## A table of crystals of space group C2/m with their mean nearest-neighbour distance and formation energy

We list below the mean nearest-neighbour distance and formation energy of 8 crystals of space group C2/m. None of these numbers is measured: all come from PBE calculations run in the unnamed plane-wave code.

```
crystal,mean nearest-neighbour distance (Å),formation energy (eV/atom)
Hf5As5O2,2.41,-1.32
Al4Ir3,2.53,-0.48
GaBSb2,2.63,0.50
YSc7N8,2.24,-1.85
Hf5P5O2,2.36,-1.52
KTi2BiO6,1.99,-2.41
Hf5N5O2,2.18,-2.03
Zr3CN2,2.30,-1.50
```

If we compare two crystals, the one with the larger mean nearest-neighbour distance will in most cases also have the higher formation energy. Hf5P5O2 and Zr3CN2 go against this. Although Hf5P5O2 has the larger mean nearest-neighbour distance of the two (2.36 Å and 2.30 Å), its formation energy of -1.52 eV/atom is lower than the -1.50 eV/atom of Zr3CN2.